## Computed ionisation energy and minimum direct gap for a set of films with (11-20) faces that contain tellurium

In the table, 6 films with (11-20) faces that contain tellurium are listed together with their ionisation energy and minimum direct gap, obtained from WC calculations performed in SIESTA.

| crystal | crystal structure | film | ionisation energy (eV) | minimum direct gap (eV) |
|---|---|---|---|---|
| Ge4SnTe4S(11-20) | R3m | 6.3 Å | 4.781 | 0.63 |
| ZnSnTeC(11-20) | R3m | 7.6 Å | 4.897 | 0.73 |
| SnPbTeS(11-20) | R3m | 4.3 Å | 4.658 | 1.41 |
| AgInTe2(11-20) | R3m | 4.7 Å | 5.431 | 1.59 |
| ZnCdTeSe(11-20) | R3m | 8.8 Å | 5.491 | 1.65 |
| Zn2TeS(11-20) | R3m | 6.1 Å | 5.537 | 2.02 |

The smallest minimum direct gap was calculated for Ge4SnTe4S(11-20), 0.63 eV, whereas Zn2TeS(11-20) reaches the largest minimum direct gap in the set, 2.02 eV. A broad positive relation between ionisation energy and minimum direct gap is observed: a higher ionisation energy mostly goes with a larger minimum direct gap. This does not hold for Ge4SnTe4S(11-20) compared with SnPbTeS(11-20). With a higher ionisation energy, 4.781 eV versus 4.658 eV, Ge4SnTe4S(11-20) nonetheless has a smaller minimum direct gap, 0.63 eV versus 1.41 eV. Averaged over the 3 crystals that contain tin, the minimum direct gap is 0.92 eV. For the remaining crystals the mean is 1.75 eV.